Crystals of space group P3m1 that contain sulfur: shear modulus, volume per atom and minimum optical phonon frequency

The table lists shear modulus, volume per atom and minimum optical phonon frequency for 13 crystals of space group P3m1 that contain sulfur, calculated with PET-MAD-S 1.6+D3(BJ) in UPET 0.3.1.

| crystal | shear modulus (GPa) | volume per atom (Å³) | min. optical phonon at Γ (cm⁻¹) |
|---|---|---|---|
| In2CS | 31.70 | 20.622 | 70.8 |
| Zn2TeS | 27.94 | 23.533 | 56.4 |
| Cd2TeS | 14.37 | 29.475 | 34.8 |
| Sn3SeS5 | 22.35 | 23.378 | 23.7 |
| Al4Te2SeS | 18.04 | 26.974 | 23.1 |
| GaInS2 | 20.19 | 23.750 | 22.9 |
| In4SeS3 | 16.45 | 27.081 | 21.3 |
| Hg2TeS | 13.11 | 30.139 | 21.1 |
| GaIn3Se2S2 | 17.21 | 26.543 | 20.5 |
| Ge4SeS7 | 24.50 | 20.006 | 20.4 |
| Zr4SeS7 | 25.29 | 23.055 | 20.0 |
| Hf2Se3S | 21.65 | 24.340 | 18.9 |
| Ga8Te2Se5S | 19.35 | 25.412 | 12.9 |

In most pairs, the crystal with the larger volume per atom has the lower shear modulus. An exception appears with Zn2TeS (volume per atom 23.533 Å³, shear modulus 27.94 GPa) and Ge4SeS7 (volume per atom 20.006 Å³, shear modulus 24.50 GPa): the crystal with the larger volume per atom, Zn2TeS, has the higher shear modulus.